A table of electron affinity and band gap for films with (010) faces

Consider the 11 films with (010) faces in the table below, whose electron affinity and band gap have been obtained from r2SCAN calculations run in VASP.

```
crystal          crystal structure              film  electron affinity (eV)  band gap (eV)
Si4GeSn(010)                  Imm2  12.0 Å, H-capped                   3.560            0.7
Al4CO4(010)                 Cmc2_1             8.6 Å                   4.855            0.9
MgZnO2(010)                   C2/m             7.5 Å                   3.586            1.3
MgPbS2(010)                   Pmmn             8.5 Å                   3.053            1.6
ScInN2(010)                   Pmmn             6.9 Å                   2.587            1.6
Ag2S3(010)                    Fdd2            12.3 Å                   3.838            1.7
Nb2O5(010)                    Pmmn            13.0 Å                   4.359            1.7
Al5SbAs3P(010)                  Cm             4.1 Å                   3.619            2.3
Al2Ga2AsP3(010)                 Cm             3.9 Å                   3.649            2.3
InAgS2(010)                 Pna2_1             4.1 Å                   3.815            2.3
CaH2(010)                     Pnma             8.8 Å                   0.923            3.8
```

If we compare the electron affinity with the band gap, no clear pattern emerges from these crystals. The band gap is largest for CaH2(010), at 3.8 eV, and smallest for Si4GeSn(010), at 0.7 eV. For the 3 crystals that contain oxygen, the band gap averages 1.3 eV, whereas the remaining crystals have a mean of 2.0 eV. The crystals Si4GeSn(010) and Al5SbAs3P(010) have nearly the same electron affinity, 3.560 eV and 3.619 eV, yet their band gap differs clearly: 0.7 eV against 2.3 eV.